The following table reports the mean nearest-neighbour distance, shear modulus and elastic constant C44 of 11 crystals that contain tin. All values were computed at the PET-OMat-S+D3(BJ) level with UPET.

```
crystal              mean nearest-neighbour distance (Å)  shear modulus (GPa)  C44 (GPa)
TiSn2S6 (P-3m1)                                   2.5256                   19          6
Sn3Se5S (R3)                                      2.6725                   19          9
MgSn2I6 (P-31m)                                   2.9806                   10         16
Pt2SnS6 (P-3m1)                                   2.4533                   34         24
SnBi2Sb2Te7 (P-3m1)                               3.0686                   17         29
Na2MoSnO6 (R-3)                                   2.0154                   58         38
Sn3N4 (P31c)                                      2.0383                   42         40
Ge3Sn3N8 (P-6)                                    1.9076                   51         48
TiSi8SnC10 (R3m)                                  1.8981                  129         86
SiSnC2 (P6_3mc)                                   1.9502                  122        105
Si7SnC8 (R3m)                                     1.8905                  166        142
```

- The data suggest that the shear modulus is generally higher in crystals whose elastic constant C44 is higher.
- One departure from the trend involves MgSn2I6 and TiSn2S6: MgSn2I6 has the higher elastic constant C44 of the two (16 GPa versus 6 GPa) but the lower shear modulus (10 GPa versus 19 GPa).
- The elastic constant C44 is highest for Si7SnC8 (142 GPa) and lowest for TiSn2S6 (6 GPa).